Below you will find 9 films that contain selenium. Their surface energy and mean nearest-neighbour distance were calculated with PBE+D3(BJ), and CP2K was the program used.

```
crystal           crystal structure    film  surface energy (J/m²)  mean nearest-neighbour distance (Å)
LaBiSe2O(100)                P4/nmm   8.2 Å                  0.683                               2.5409
AlAgSeS(010)                     Cc   8.3 Å                  0.612                               2.3581
ZnCdSeS(11-20)                  R3m   6.1 Å                  0.567                               2.3802
Ga2Se3(010)                      Cc  11.7 Å                  0.541                               2.3884
RbLuSe2(11-20)                 R-3m   4.2 Å                  0.520                               2.8992
BiSb3Te4Se2(010)                 Cm   4.2 Å                  0.406                               2.7361
CdSe(10-10)                wurtzite   7.5 Å                  0.396                               2.6079
Hg2TeSe(110)                 Pmc2_1   3.9 Å                  0.235                               2.6828
Rb2Se(111)             antifluorite   9.2 Å                  0.225                               3.4892
```

Among these crystals, LaBiSe2O(100) has the highest surface energy (0.683 J/m²). The lowest value, 0.225 J/m², is found for Rb2Se(111). Next, compare surface energy and mean nearest-neighbour distance. In this table, a higher surface energy usually goes along with a smaller mean nearest-neighbour distance. Not every pair follows it. Compare LaBiSe2O(100) and ZnCdSeS(11-20): the surface energy of LaBiSe2O(100) is 0.683 J/m², that of ZnCdSeS(11-20) is 0.567 J/m², but for the mean nearest-neighbour distance we find 2.5409 Å for LaBiSe2O(100) and 2.3802 Å for ZnCdSeS(11-20), so the mean nearest-neighbour distance of LaBiSe2O(100) is larger.